The table lists the density of states near the Fermi level, density and minimum optical phonon frequency of 8 crystals that contain oxygen, all calculated with PBEsol in the unnamed plane-wave code.

\begin{tabular}{lrrrr}
\hline
crystal & structure & DOS within 0.2 eV of the Fermi level (states/eV per atom) & density (g/cm³) & min. optical phonon at Γ (cm⁻¹) \\
\hline
SrLiO2 & P4/mmm & 0.841 & 4.05 & 202.44 \\
Li2NbBiO6 & P4/m & 0.034 & 5.69 & -220.55 \\
MoO2 & P4\_2/mnm & 0.546 & 6.31 & 145.81 \\
In2O3 & P-4m2 & 0.251 & 6.56 & -75.18 \\
BaZrFe2O6 & P4/mmm & 0.529 & 6.90 & -227.91 \\
CuPdO2 & R-3m & 0.801 & 7.68 & 152.27 \\
SrTa2SnO6 & P4/mmm & 0.387 & 8.48 & -41.82 \\
TiRuPb2O6 & P4/mmm & 0.366 & 9.11 & -60.39 \\
\hline
\end{tabular}

Of all entries, SrLiO2 has the highest minimum optical phonon frequency, 202.44 cm⁻¹, and BaZrFe2O6 the lowest, −227.91 cm⁻¹. In most pairs of crystals, the one with the higher density of states near the Fermi level also has the higher minimum optical phonon frequency. An exception appears between BaZrFe2O6 (density of states near the Fermi level 0.529 states/eV per atom, minimum optical phonon frequency −227.91 cm⁻¹) and In2O3 (density of states near the Fermi level 0.251 states/eV per atom, minimum optical phonon frequency −75.18 cm⁻¹). The density of states near the Fermi level is higher for BaZrFe2O6, but its minimum optical phonon frequency is lower. The phonon table lists imaginary frequencies as negative values. Any such value shows that the structure in its present form is not stable.